The table below lists the mean nearest-neighbour distance, density of states near the Fermi level and work function of 12 films with (10-10) faces, all calculated with PBEsol in the unnamed plane-wave code.

| crystal | crystal structure | film | mean nearest-neighbour distance (Å) | DOS within 0.2 eV of the Fermi level (states/eV per atom) | work function (eV) |
|---|---|---|---|---|---|
| Ta4V2C3(10-10) | – | 8 Å, V at the surface | 2.094 | 0.73 | 3.417 |
| Ta3Mo9P4N8(10-10) | – | 7 Å, P at the surface | 2.169 | 0.66 | 5.036 |
| CrFe2(10-10) | P-3m1 | 13.7 Å | 2.367 | 1.04 | 4.561 |
| Al3Pt2(10-10) | P-3m1 | 3.6 Å | 2.461 | 0.54 | 4.627 |
| CuSn(10-10) | NiAs type | 3.6 Å | 2.529 | 0.50 | 4.347 |
| Ti4GaAg(10-10) | – | 8 Å, Ag at the surface | 2.563 | 1.45 | 3.700 |
| ZrRuAs(10-10) | P-62m | 11.4 Å | 2.567 | 0.68 | 3.724 |
| Ti4GaSn(10-10) | – | 8 Å, Sn at the surface | 2.591 | 1.36 | 4.331 |
| CuAuSn2(10-10) | P-3m1 | 3.7 Å | 2.611 | 0.54 | 4.392 |
| Ti2Cr2Sb3P(10-10) | – | 14 Å, P at the surface | 2.615 | 0.63 | 4.608 |
| Ag2Pd7(10-10) | P-31m | 8.3 Å | 2.677 | 1.60 | 4.808 |
| PdPt2Sn6(10-10) | P-3m1 | 15.7 Å | 2.735 | 0.47 | 4.405 |

Reading down the density of states near the Fermi level column, Ag2Pd7(10-10) has the highest value at 1.60 states/eV per atom, and PdPt2Sn6(10-10) has the lowest at 0.47 states/eV per atom. Plotting density of states near the Fermi level against work function for this table would show a scatter without a clear trend. If we pick out the 3 crystals that contain titanium, their mean density of states near the Fermi level is 1.15 states/eV per atom, compared with 0.75 states/eV per atom for the remaining ones. The work function alone does not settle the density of states near the Fermi level. For CuSn(10-10) and Ti4GaSn(10-10), the work function is 4.347 eV and 4.331 eV, nearly equal, but the density of states near the Fermi level is 0.50 states/eV per atom and 1.36 states/eV per atom.